The following values of the density of states near the Fermi level and work function refer to 10 films with (100) faces and were obtained from PBEsol calculations performed with VASP 6.6.1.

```
crystal,crystal structure,film,DOS within 0.2 eV of the Fermi level (states/eV per atom),work function (eV)
BaLa2Si3(100),–,"7 Å, La at the surface",1.2,3.5
TaW(100),Cmmm,11.2 Å,1.1,4.1
ZrFe2Si2(100),I4/mmm,5.7 Å,1.1,4.7
TiNbSi4(100),Amm2,3.5 Å,1.0,4.7
CoPtSiGe(100),Pmn2_1,5.2 Å,0.6,4.8
TaMnGe4(100),C2/m,16.5 Å,0.5,4.6
BaZn2Sn2(100),P4/nmm,7.1 Å,0.4,3.9
LaNi2B2C(100),I4/mmm,7.5 Å,0.4,3.9
Al2CuAu(100),P2_1/m,6.2 Å,0.3,4.4
BeAuSb(100),P6_3mc,6.5 Å,0.3,4.5
```

At the upper end of the work function values stands CoPtSiGe(100), with 4.8 eV. At the lower end stands BaLa2Si3(100), with 3.5 eV. The density of states near the Fermi level does not appear to follow the work function in any systematic way for the crystals listed here.